## Densities of states near the Fermi level of crystals of three elements from calculation

The table lists the densities of states near the Fermi level of 6 crystals of three elements, calculated with optB88-vdW in CP2K. The crystal structures were relaxed beforehand with rev-vdW-DF2. The mean atomic mass is not a calculated result but follows directly from the formula.

| crystal | DOS within 0.2 eV of the Fermi level (states/eV per atom) | mean atomic mass (u) |
|---|---|---|
| ReSeS (P6_3mc) | 0.8 | 99.1 |
| HfWS4 (C2/m) | 0.5 | 81.8 |
| Ti2SeS3 (P3m1) | 0.2 | 45.1 |
| ScBN2 (Pmmn) | 0.2 | 20.9 |
| AlAuH4 (Cmmm) | 0.0 | 38.0 |
| GaAuH4 (Cmmm) | 0.0 | 45.1 |

In general, the mean atomic mass is higher where the density of states near the Fermi level is higher. ScBN2 does not follow this tendency: its density of states near the Fermi level is higher than that of GaAuH4 (0.2 states/eV per atom compared with 0.0 states/eV per atom), yet its mean atomic mass is lower (20.9 u compared with 45.1 u). The 3 crystals that contain sulfur have a mean density of states near the Fermi level of 0.5 states/eV per atom. For the others, the mean is 0.1 states/eV per atom.